### The band gaps of crystals that contain tellurium from calculation

The following table gives 12 crystals that contain tellurium together with their band gaps, as obtained from HSE06 calculations run in VASP. Before these calculations, the structures had been relaxed with another method, PBEsol. The column with the mean atomic mass follows from the formula alone, not from the calculations.

```
crystal     structure  mean atomic mass (u)  band gap (eV)
ZrWTe8           P422                129.59            0.0
RhTe        NiAs type                115.25            0.0
FePb2TeSe2       P3m1                125.96            0.0
BiSbTe3          C2/m                142.71            0.0
SnBi2Te4        I-4m2                149.58            0.0
Pb8Te7S          Pmmm                161.43            0.8
Cd4HgTe5          R3m                128.82            1.0
Cd4Te3Se           Cc                113.93            1.4
MgTe        NiAs type                 75.95            1.5
BeCd2Te3         P3m1                102.77            2.0
BeCd2Te3         Imm2                102.77            2.1
MgGa2TeSe3         P1                 75.47            2.6
```

The mean band gap is 1.6 eV for the 4 crystals that contain cadmium and 0.6 eV for all other crystals in the table. If you sort the table by band gap, you will find that a larger band gap generally means a lower mean atomic mass. Not every pair follows this pattern. Compare Pb8Te7S and ZrWTe8: Pb8Te7S has the larger band gap, 0.8 eV to 0.0 eV, and still its mean atomic mass, 161.43 u, is higher than the 129.59 u of ZrWTe8.